### Calculated volume per atom and density of crystals that contain indium

We report the volume per atom and density of 20 crystals that contain indium. The values were obtained from SevenNet-0 calculations in SevenNet 0.13.0.

```
crystal	structure	volume per atom (Å³)	density (g/cm³)
AlGaInSb3	Pm	27.8	5.743
ScGa2InN4	P2/m	11.2	6.605
AlGaIn2N4	Pm	13.4	5.909
InAu3Bi2	I4/mmm	26.1	11.907
La6InCdC2	P4/mmm	28.8	6.255
In7Au4Pd	P-43m	24.0	9.806
InBi2	P6/mmm	31.3	9.411
GaInSe3	R3c	25.6	5.472
Al2GaInN4	Pm	12.2	5.010
GaIn2P3	I-4m2	24.4	4.444
GaIn2SbAs2	P3m1	29.8	5.305
AlIn2BN4	P3m1	12.3	5.474
Al2In4SbAs4P	P1	27.9	4.795
AlGaIn2P4	P3m1	23.5	3.982
Li4GaIn2As	R-3m	18.0	4.644
Ga3InBiAs3	Amm2	27.5	5.721
AlIn	P4/mmm	22.3	5.274
GaInCdO4	R3m	13.3	6.439
AlInCdO4	Imma	12.6	6.002
YInO3	R3c	14.1	5.924
```

We find no clear link between the density and the volume per atom in this set. Density follows directly from two quantities, the mean atomic mass and the volume per atom. Their ratio, with mass in u and volume in Å³, is multiplied by 1.6605 to give g/cm³.

GaInSe3 and AlIn2BN4 have nearly the same density, 5.472 g/cm³ and 5.474 g/cm³, but their volume per atom differs clearly, 25.6 Å³ against 12.3 Å³. Of all crystals listed, InAu3Bi2 has the highest density (11.907 g/cm³), while AlGaIn2P4 has the lowest density (3.982 g/cm³).